The defect formation energy and density of states near the Fermi level of point defects in crystals that contain vanadium

For 7 point defects in crystals that contain vanadium we have calculated the defect formation energy and density of states near the Fermi level with PBEsol, using GPAW 26.7.0, and the results are collected in the following table.

| crystal | crystal structure | defect | defect formation energy (eV) | DOS within 0.4 eV of the Fermi level (states/eV per atom) |
|---|---|---|---|---|
| V | bcc | V vacancy, cell of 31 atoms | 2.5 | 1.488 |
| V13Ni3 | P4/mmm | Ni vacancy (site 2 of 3), cell of 31 atoms | 2.3 | 1.222 |
| TaV4Mo | F-43m | Ta vacancy, cell of 23 atoms | 6.2 | 1.090 |
| VIr | P4/mmm | Ir vacancy, +0.75% biaxial strain in the (001) plane, cell of 31 atoms | 3.3 | 1.071 |
| V3Co | Pm-3n | V-on-Co antisite, cell of 32 atoms | 1.3 | 0.984 |
| TaVC | P3m1 | Ta-on-V antisite, cell of 27 atoms | -0.1 | 0.487 |
| NbVCN | P3m1 | H interstitial, −1.5% biaxial strain in the (0001) plane, cell of 37 atoms | 1.1 | 0.446 |

We can see a general tendency here: where the density of states near the Fermi level is higher, the defect formation energy is mostly higher as well. Looking closely, the V vacancy in V and the Ta vacancy in TaV4Mo do not fit the pattern. The density of states near the Fermi level is 1.488 states/eV per atom for the V vacancy in V and 1.090 states/eV per atom for the Ta vacancy in TaV4Mo, while the defect formation energy is 2.5 eV for the V vacancy in V and 6.2 eV for the Ta vacancy in TaV4Mo, so the defect formation energy of the V vacancy in V is lower. Another case of this kind is the Ni vacancy in V13Ni3 set beside the Ir vacancy in VIr: the density of states near the Fermi level of the Ni vacancy in V13Ni3 is higher (1.222 states/eV per atom versus 1.071 states/eV per atom), whereas its defect formation energy is lower, 2.3 eV against 3.3 eV for the Ir vacancy in VIr. The crystals the Ta vacancy in TaV4Mo and the Ir vacancy in VIr have nearly the same density of states near the Fermi level, 1.090 states/eV per atom and 1.071 states/eV per atom, yet their defect formation energy differs clearly, at 6.2 eV for the Ta vacancy in TaV4Mo and 3.3 eV for the Ir vacancy in VIr. In the table, the Ta vacancy in TaV4Mo has the highest defect formation energy and the Ta-on-V antisite in TaVC the lowest, with values of 6.2 eV and -0.1 eV respectively.

The defect energies are for neutral defects, with atoms exchanged with the pure elements.